# Results for crystals that contain aluminium: static permittivity, refractive index and formation energy

Below are the static permittivity, refractive index and formation energy of 10 crystals that contain aluminium. All values come from calculations with PBEsol in VASP 6.6.1.

```
crystal       structure  static relative permittivity  long-wavelength refractive index  formation energy (eV/atom)
AlGa3O6              Pm                         23.84                              2.02                      -2.146
ScAl2InSe6           R3                         22.60                              3.31                      -0.914
Al5As4P             I-4                         11.33                              3.05                      -0.461
Al2AsP            P-4m2                         11.03                              2.99                      -0.498
AlGaB2N4          P-42m                         10.36                              2.27                      -0.896
Zn2Al3InO8         R-3m                          9.98                              1.94                      -2.405
Ga3AlN4            P3m1                          9.90                              2.34                      -0.845
MgZnAl2Ga2O8       Imm2                          9.57                              1.90                      -2.487
Mg2AlCuSe4        I-42m                          8.51                              2.50                      -0.894
KAlF4              Cmmm                          5.23                              1.38                      -3.276
```

As a tendency, a higher refractive index goes with a higher formation energy. A few crystals may depart from it. The trend does not hold for ScAl2InSe6 and Ga3AlN4. Although ScAl2InSe6 has the higher refractive index, 3.31 compared with 2.34, its formation energy of -0.914 eV/atom is lower than that of Ga3AlN4, -0.845 eV/atom. A mean formation energy of -2.346 eV/atom is found for the 3 crystals that contain oxygen, against -1.112 eV/atom for the remaining ones.